# A comparison of lattice parameter c and mean nearest-neighbour distance across crystals of space group I4/mcm that contain oxygen

Calculations with CHGNet 0.3.0, performed in the chgnet package, provide the lattice parameter c and mean nearest-neighbour distance of the 9 crystals of space group I4/mcm that contain oxygen gathered in the following table. The mean atomic mass simply reflects the formula of each crystal and is not a calculated result.

| crystal | mean atomic mass (u) | c (Å) | mean nearest-neighbour distance (Å) |
|---|---|---|---|
| CaTiO3 | 27.2 | 7.8432 | 2.061 |
| SrTiO3 | 36.7 | 7.9007 | 2.118 |
| EuTiO3 | 49.6 | 7.9271 | 2.096 |
| PbTiO3 | 60.6 | 7.9961 | 2.126 |
| MgZrO3 | 32.7 | 8.0677 | 2.130 |
| SrRuO3 | 47.3 | 8.0908 | 2.122 |
| RuPbO3 | 71.3 | 8.0965 | 2.126 |
| SrZrO3 | 45.4 | 8.4470 | 2.219 |
| PbZrO3 | 69.3 | 8.4862 | 2.229 |

Of all entries, PbZrO3 shows the largest mean nearest-neighbour distance and CaTiO3 the smallest. On the whole, the lattice parameter c is larger where the mean nearest-neighbour distance is larger, although the trend is not strict. Among the departures from this tendency is PbTiO3. Its mean nearest-neighbour distance of 2.126 Å exceeds the 2.122 Å of SrRuO3, whereas its lattice parameter c (7.9961 Å) is smaller than the 8.0908 Å found for SrRuO3.